The table below lists the volume per atom and density of 16 crystals of space group P3_121, as I calculated them with PET-OMAD-S in UPET 0.3.1. No calculation was needed for the mean atomic mass, since the formula fixes it.

| crystal | mean atomic mass (u) | volume per atom (Å³) | density (g/cm³) |
|---|---|---|---|
| Te | 127.60 | 31.8 | 6.66 |
| CdTe | 120.00 | 30.4 | 6.56 |
| CdSe | 95.69 | 24.7 | 6.44 |
| HfO2 | 70.16 | 24.2 | 4.81 |
| Se | 78.97 | 24.0 | 5.47 |
| CdS | 72.23 | 21.9 | 5.48 |
| HgS | 116.33 | 20.4 | 9.47 |
| TiO2 | 26.62 | 19.6 | 2.26 |
| SnO2 | 50.24 | 16.5 | 5.06 |
| Ga2O3 | 37.49 | 13.3 | 4.67 |
| AlPO4 | 20.33 | 13.3 | 2.55 |
| GaPO4 | 27.45 | 13.0 | 3.51 |
| SiO2 | 20.03 | 12.9 | 2.58 |
| Al2O3 | 20.39 | 12.3 | 2.76 |
| BPO4 | 17.63 | 9.7 | 3.02 |
| BeH2 | 3.68 | 7.3 | 0.83 |

The volume per atom tends to grow with the mean atomic mass, with some exceptions. The tendency does not hold for HgS and HfO2. The mean atomic mass of HgS is higher (116.33 u against 70.16 u), but its volume per atom (20.4 Å³) is smaller than that of HfO2 (24.2 Å³). One element changes down its group in BPO4 9.7 Å³, AlPO4 13.3 Å³, GaPO4 13.0 Å³, and the volume per atom follows no single direction.